The table below gives the calculated surface energy and band gap of 7 films with (001) faces, obtained with revPBE+D3(BJ) in CP2K 2026.2.

| crystal | crystal structure | film | surface energy (J/m²) | band gap (eV) |
|---|---|---|---|---|
| LiBr(001) | rock salt | 13.5 Å | 0.43 | 5.278 |
| LaTe(001) | rock salt | 6.4 Å | 0.68 | 0.000 |
| BaGe2Sn(001) | Cmcm | 5.2 Å | 0.72 | 0.000 |
| CaBi2(001) | Cmcm | 6.8 Å | 1.00 | 0.000 |
| GaN(001) | rock salt | 8.5 Å | 1.60 | 0.334 |
| Au(001) | fcc | 10.3 Å | 1.96 | 0.000 |
| SnO2(001) | rutile | 9.7 Å | 2.12 | 0.410 |

The band gap and the surface energy do not appear to be related here in any clear way. At the top end, SnO2(001) reaches a surface energy of 2.12 J/m², and at the bottom end LiBr(001) has 0.43 J/m².